# Crystals of space group Pmn2_1 that contain chlorine: lattice parameter a and lattice parameter b

The values in the table are not measured but calculated: lattice parameter a and lattice parameter b for 8 crystals of space group Pmn2_1 that contain chlorine, obtained with rev-vdW-DF2 in VASP 6.6.1.

| crystal | a (Å) | b (Å) |
|---|---|---|
| GeSnPCl | 3.9301 | 10.5140 |
| Ga2NCl | 3.1017 | 10.4033 |
| In2NCl | 3.3356 | 10.4024 |
| Al2NCl | 2.9603 | 10.2021 |
| Ga2PCl | 3.5885 | 10.1156 |
| Ge2NCl | 3.3612 | 10.0403 |
| Tl2NCl | 3.5688 | 8.8144 |
| NbNCl | 3.1250 | 7.1921 |

Knowing the lattice parameter b of a crystal here tells us little about its lattice parameter a. Compare Al2NCl with Ga2PCl. Their lattice parameters b are almost equal, 10.2021 Å and 10.1156 Å, while their lattice parameters a differ clearly: 2.9603 Å against 3.5885 Å. The lattice parameter a increases steadily down the group: Al2NCl 2.9603 Å, Ga2NCl 3.1017 Å, In2NCl 3.3356 Å, Tl2NCl 3.5688 Å.